### Crystals that contain antimony, with calculated shear modulus, Debye temperature, density and elastic constant C13

Listed below are 11 crystals that contain antimony together with their shear modulus, Debye temperature, density and elastic constant C13. The values come from MACE-MPA-0 calculations performed in MACE.

```json
[
  {"crystal": "Ga3In2Sb5 (R3m)", "shear modulus (GPa)": 21.44, "elastic Debye temperature (K)": 208.2, "density (g/cm³)": 5.385, "C13 (GPa)": 26},
  {"crystal": "Al2In2Sb2PN (P3m1)", "shear modulus (GPa)": 21.22, "elastic Debye temperature (K)": 242.4, "density (g/cm³)": 4.667, "C13 (GPa)": 40},
  {"crystal": "In5SbAs4 (R3m)", "shear modulus (GPa)": 18.72, "elastic Debye temperature (K)": 199.0, "density (g/cm³)": 5.333, "C13 (GPa)": 30},
  {"crystal": "Ge3Sb4 (P31c)", "shear modulus (GPa)": 6.55, "elastic Debye temperature (K)": 118.5, "density (g/cm³)": 5.303, "C13 (GPa)": 20},
  {"crystal": "AlIn2Sb3 (I-4m2)", "shear modulus (GPa)": 19.16, "elastic Debye temperature (K)": 199.8, "density (g/cm³)": 5.085, "C13 (GPa)": 36},
  {"crystal": "Ni4Bi3Sb (P-6m2)", "shear modulus (GPa)": 45.57, "elastic Debye temperature (K)": 257.2, "density (g/cm³)": 10.508, "C13 (GPa)": 63},
  {"crystal": "GaIn5SbAs5 (P3m1)", "shear modulus (GPa)": 21.04, "elastic Debye temperature (K)": 214.2, "density (g/cm³)": 5.307, "C13 (GPa)": 30},
  {"crystal": "Al2GaIn3Sb6 (P-4m2)", "shear modulus (GPa)": 20.48, "elastic Debye temperature (K)": 209.2, "density (g/cm³)": 5.053, "C13 (GPa)": 37},
  {"crystal": "Mn2CoNiSb2 (R3m)", "shear modulus (GPa)": 61.74, "elastic Debye temperature (K)": 365.4, "density (g/cm³)": 7.648, "C13 (GPa)": 64},
  {"crystal": "GeSb2Te2Se2 (R-3m)", "shear modulus (GPa)": 11.37, "elastic Debye temperature (K)": 149.9, "density (g/cm³)": 6.324, "C13 (GPa)": 38},
  {"crystal": "Sc5FeSb3 (P6_3/mcm)", "shear modulus (GPa)": 33.93, "elastic Debye temperature (K)": 295.0, "density (g/cm³)": 5.550, "C13 (GPa)": 30}
]
```

Crystals with a higher shear modulus tend to have a higher Debye temperature as well, although the trend is not without exceptions. A case that does not fit is the comparison of Ga3In2Sb5 (shear modulus 21.44 GPa, Debye temperature 208.2 K) with GaIn5SbAs5 (shear modulus 21.04 GPa, Debye temperature 214.2 K), where the higher shear modulus is accompanied by a lower Debye temperature. The highest Debye temperature in the table belongs to Mn2CoNiSb2 (365.4 K), and the lowest to Ge3Sb4 (118.5 K).